Values of lattice parameter b and lattice parameter a in crystals of space group C222 that contain oxygen

The lattice parameter b and lattice parameter a in this table rest on calculations with WC in SIESTA 5.4.2 and cover 14 crystals of space group C222 that contain oxygen.

```
crystal,b (Å),a (Å)
Nb3VO8,8.66,5.605
GeC2O6,8.17,4.506
TaNb3O8,8.73,5.676
Ti2NbVO8,9.55,5.415
Zr3HfO8,10.63,5.659
Ti2GeO6,9.70,5.661
LaScTa2O8,11.51,5.567
HfSi2O6,9.81,5.205
Zr2HfTiO8,10.41,5.565
HfTi3O8,9.84,5.406
TiNb3O8,8.77,5.627
Si2GeO6,9.01,5.164
Ti2SnO6,10.15,5.757
HfNb3O8,8.98,5.717
```

The lattice parameter a ranges from 4.506 Å for GeC2O6 to 5.757 Å for Ti2SnO6. The lattice parameter b and the lattice parameter a show no clear relation in this table. Averaged over the 3 crystals that contain germanium, the lattice parameter a is 5.110 Å. The remaining crystals average 5.564 Å.